We ran PW91 in FLEUR MaX-R8.1 on 6 crystals of space group R-3m that contain oxygen. What came out is the band gaps you see in the table. One thing to know: the crystal structures came from an earlier relaxation with LDA. Everything is calculated except the mean atomic mass. That one you read off the formula.

```
crystal  mean atomic mass (u)  band gap (eV)
LiAlO2                  16.48            6.8
NaAlO2                  20.49            5.4
KScO2                   29.01            3.7
MgZnO2                  30.42            2.9
AlAgO2                  41.71            1.1
ScTlO2                  70.33            0.9
```

Which crystal has the largest band gap? That's LiAlO2, at 6.8 eV. The smallest belongs to ScTlO2, at 0.9 eV. There's no exception at all. The crystal that's first by the band gap is last by the mean atomic mass, and so on down the list. Split the table. The 3 crystals that contain aluminium have a mean band gap of 4.4 eV. The others have 2.5 eV.

Band gaps from PW91 are usually smaller than measured ones.